We calculated the band gaps of 10 crystals that contain chlorine. The method was MS2. The calculations ran in GPAW 26.7.0. The structures used here come from an earlier relaxation with PBEsol. Note the difference between the columns. The mean atomic mass follows from the formula, not from the calculations.

| crystal | structure | band gap (eV) | mean atomic mass (u) |
|---|---|---|---|
| CaBrCl | P2/m | 5.46 | 51.8 |
| K4I3Cl | Pm-3m | 4.89 | 71.6 |
| K2ICl | P4/mmm | 5.02 | 60.1 |
| CsPbCl3 | cubic perovskite | 2.05 | 89.3 |
| NaAgBrCl | R3m | 2.69 | 61.6 |
| Cu2BrCl | Amm2 | 0.18 | 60.6 |
| Cs2CdSnBr5Cl | Amm2 | 0.70 | 93.2 |
| Ba2Hf2P3Cl3 | P-6m2 | 0.00 | 83.1 |
| Ca2Br3Cl | Pm | 5.20 | 59.2 |
| Li2BrCl | P3m1 | 5.91 | 32.3 |

The band gap ranges from 0.00 eV for Ba2Hf2P3Cl3 to 5.91 eV for Li2BrCl. Crystals with a larger band gap mostly have a lower mean atomic mass. Not every pair follows the trend. For K4I3Cl, the band gap is 4.89 eV and the mean atomic mass is 71.6 u. For Cu2BrCl, they are 0.18 eV and 60.6 u. So K4I3Cl has the larger band gap but the higher mean atomic mass. Keep in mind that some of these crystals exist only on paper. The calculations do not show which of them can be made.